We consider 8 sheets that contain oxygen. Their density of states near the Fermi level, band gap and layer spacing were calculated with VASP 6.6.1 at the rev-vdW-DF2 level and are listed below.

| crystal | form | DOS within 0.2 eV of the Fermi level (states/eV per atom) | band gap (eV) | layer spacing (Å) |
|---|---|---|---|---|
| IrO2 | turned 180°, O over O | 0.8 | 0.000 | 4.6180 |
| CuPbO2 | 2 layers | 0.3 | 0.000 | 4.3097 |
| In2O | turned 180°, In over In | 0.1 | 0.000 | 6.7523 |
| CoH2O2 | 4 layers | 0.9 | 0.000 | 4.6060 |
| CuO2 | 4 layers | 1.1 | 0.000 | 4.0040 |
| CoO2 | 3 layers | 0.9 | 0.000 | 4.2242 |
| NiSO | turned 180°, O over S | 0.9 | 0.000 | 4.2798 |
| ReWO6 | 2 layers | 0.3 | 0.000 | 7.1487 |

As the layer spacing increases, the density of states near the Fermi level mostly decreases. IrO2 and CuPbO2 form an exception: with layer spacing values of 4.6180 Å and 4.3097 Å, the density of states near the Fermi level of IrO2 (0.8 states/eV per atom) is higher than that of CuPbO2 (0.3 states/eV per atom).

The layer spacing ranges from 4.0040 Å for CuO2 to 7.1487 Å for ReWO6. CuPbO2 (layer spacing 4.3097 Å, density of states near the Fermi level 0.3 states/eV per atom) and NiSO (layer spacing 4.2798 Å, density of states near the Fermi level 0.9 states/eV per atom) agree closely in the first property and differ clearly in the second.